Crystals that contain carbon: static permittivity and minimum direct gap

Static permittivity and minimum direct gap of 12 crystals that contain carbon, from PBE calculations in VASP.

\begin{tabular}{lrr}
\hline
crystal & static relative permittivity & minimum direct gap (eV) \\
\hline
CaCO3 (Ama2) & 8.4 & 4.889 \\
SnCO4 (I-4) & 7.6 & 3.226 \\
SiC (wurtzite) & 10.6 & 3.942 \\
CaBe2CS (P3m1) & 14.6 & 2.167 \\
SrC2 (C2/c) & 9.3 & 2.619 \\
BaMgC2O6 (R-3m) & 10.1 & 4.155 \\
HfSiC2 (R3m) & 16.7 & 1.266 \\
K2CO3 (C2/c) & 8.2 & 3.752 \\
CaC2 (I4/mmm) & 10.5 & 2.389 \\
Si5SnC6 (P31m) & 11.3 & 2.469 \\
Li2CO3 (C2/c) & 5.4 & 5.213 \\
K2CaC2O6 (R-3m) & 7.6 & 4.352 \\
\hline
\end{tabular}

Mostly, a crystal with a larger minimum direct gap has a lower static permittivity. SiC and SrC2 go against this. SiC has the larger minimum direct gap (3.942 eV against 2.619 eV) but a higher static permittivity (10.6 against 9.3). Mean minimum direct gap: 4.264 eV for the 6 crystals that contain oxygen, 2.475 eV for the rest.